I calculated the net spin moment per atom and work function of 11 films that contain chromium with PBEsol. The program used was VASP 6.6.1. The results are collected in the table.

| crystal | crystal structure | film | net moment per atom (μB) | work function (eV) |
|---|---|---|---|---|
| Zr2Ti2CrN5(010) | Immm | 8.7 Å | 0.3 | 3.0 |
| HfTaCrN3(010) | Imm2 | 4.4 Å | 0.4 | 3.3 |
| TiCrN2(110) | P4/mmm | 8.3 Å | 0.7 | 3.4 |
| NaCrSe2(11-20) | R-3m | 5.6 Å | 0.8 | 4.0 |
| Mn2CrSe3(100) | Immm | 5.6 Å | 2.1 | 4.0 |
| CrCoSi2(001) | P2_1 | 4.5 Å | 0.7 | 4.1 |
| VCr2O6(001) | P4_2/mnm | 8.6 Å | 0.6 | 4.5 |
| Cr3Te4(110) | C2/m | 7.5 Å | 1.4 | 4.7 |
| CrF2(010) | P2_1/c | 4.6 Å | 1.3 | 4.9 |
| CrPtSbP(10-10) | – | 7 Å, P at the surface | 0.8 | 4.9 |
| Cr3S4(001) | C2/m | 5.2 Å | 0.2 | 5.4 |

The net spin moment per atom ranges from 0.2 μB for Cr3S4(001) to 2.1 μB for Mn2CrSe3(100). Knowing the net spin moment per atom of a crystal in this table does not help much to guess its work function. Of the crystals in the table, 3 contain nitrogen. Their mean net spin moment per atom is 0.5 μB. The mean net spin moment per atom of all others is 1.0 μB.